# Comparison of silicon-doped crystals by maximum atomic spin moment, substitution energy and change in volume per atom

Listed are 6 silicon-doped crystals together with their maximum atomic spin moment, substitution energy and change in volume per atom. The numbers come from calculations with r2SCAN, run in the unnamed code.

| crystal | crystal structure | defect | max. spin moment of an atom (μB) | substitution energy (eV) | change in volume (%) |
|---|---|---|---|---|---|
| YScInN3 | I4mm | Si-doped, cell of 30 atoms | 0.28 | 4.35 | 6.537 |
| MgScGaSnN4 | Pm | Si-doped, cell of 32 atoms | 0.22 | 3.87 | 4.466 |
| Y2O3 | C2/m | Si-doped, cell of 45 atoms | 0.80 | 10.55 | 3.024 |
| TiAlCo2 | Heusler | Si-doped, cell of 32 atoms | 0.88 | -0.45 | -0.527 |
| FeCo2Ge | Heusler | Si-doped, cell of 32 atoms | 3.15 | -0.82 | -0.637 |
| Cu2GeO4 | I4_1/amd | Si-doped, cell of 28 atoms | 0.69 | -3.33 | -1.000 |

As a rough rule in this set, the larger the change in volume per atom, the higher the substitution energy, with some pairs breaking the pattern. Si-doped YScInN3 runs against this trend. Its change in volume per atom is larger than that of Si-doped Y2O3 (6.537 % against 3.024 %), yet its substitution energy is lower (4.35 eV against 10.55 eV). The change in volume per atom spans a range from -1.000 % for Si-doped Cu2GeO4 up to 6.537 % for Si-doped YScInN3, which mark the smallest and largest values in the set.

For the defect energies, the defects are neutral and the reference for exchanged atoms is the pure elements.